## Table of surface energy, work function, mean nearest-neighbour distance and density of states near the Fermi level: films with (001) faces

We calculated the surface energy, work function, mean nearest-neighbour distance and density of states near the Fermi level of 9 films with (001) faces with PBE, using GPAW. The results are collected in the table.

| crystal | crystal structure | film | surface energy (J/m²) | work function (eV) | mean nearest-neighbour distance (Å) | DOS within 0.2 eV of the Fermi level (states/eV per atom) |
|---|---|---|---|---|---|---|
| HfTi4N5(001) | Immm | 7.6 Å | 2.6 | 3.04 | 2.0362 | 0.55 |
| Fe(001) | bcc | 7.1 Å | 2.5 | 3.85 | 2.4534 | 1.08 |
| TiSi(001) | Pnma | 10.0 Å | 2.4 | 4.08 | 2.4714 | 0.87 |
| ZrSi2(001) | Cmcm | 7.4 Å | 1.5 | 4.29 | 2.5274 | 0.40 |
| NiIrRu2Ge2(001) | P-4m2 | 6.2 Å | 1.4 | 4.49 | 2.6173 | 1.42 |
| MgAl2Cu(001) | Cmcm | 10.7 Å | 1.4 | 4.20 | 2.5509 | 0.48 |
| Zr2Si3Ge(001) | C2/m | 7.4 Å | 1.3 | 4.23 | 2.5603 | 0.37 |
| YAs(001) | rock salt | 17.5 Å | 0.7 | 4.07 | 2.8795 | 0.09 |
| ScSb(001) | rock salt | 17.6 Å | 0.5 | 4.31 | 2.9085 | 0.18 |

There is a tendency for the surface energy to be lower when the mean nearest-neighbour distance is larger. Compare NiIrRu2Ge2(001) with Zr2Si3Ge(001). The mean nearest-neighbour distance of NiIrRu2Ge2(001) is larger (2.6173 Å against 2.5603 Å), while its surface energy is higher (1.4 J/m² against 1.3 J/m²), contrary to the tendency.